**Results for crystals that contain chromium: elastic constant C44 and shear modulus**

For 8 crystals that contain chromium, the elastic constant C44 and shear modulus were calculated with PET-OMat-S using UPET 0.3.1, and the results are given below.

```json
[
  {"crystal": "Cr4GaSiC2 (P-6m2)", "C44 (GPa)": 123.16, "shear modulus (GPa)": 107},
  {"crystal": "TaCrC2 (P4/mmm)", "C44 (GPa)": 122.45, "shear modulus (GPa)": 157},
  {"crystal": "CrW3CN3 (P3m1)", "C44 (GPa)": 122.42, "shear modulus (GPa)": 172},
  {"crystal": "CrRu3Si4 (R3)", "C44 (GPa)": 73.07, "shear modulus (GPa)": 93},
  {"crystal": "CaCr4CoO8 (F-43m)", "C44 (GPa)": 70.90, "shear modulus (GPa)": 55},
  {"crystal": "LaCrFeO4 (R3m)", "C44 (GPa)": 57.76, "shear modulus (GPa)": 38},
  {"crystal": "CrSn2 (P6_222)", "C44 (GPa)": 23.66, "shear modulus (GPa)": 23},
  {"crystal": "Cr2TeSe (P-3m1)", "C44 (GPa)": 19.55, "shear modulus (GPa)": 20}
]
```

A higher shear modulus generally went together with a higher elastic constant C44. CrW3CN3 and Cr4GaSiC2 did not follow this tendency. CrW3CN3 had the higher shear modulus of the two (172 GPa against 107 GPa), but its elastic constant C44 of 122.42 GPa was lower than the 123.16 GPa of Cr4GaSiC2. The 3 crystals that contain carbon had a mean shear modulus of 145 GPa, the others one of 46 GPa.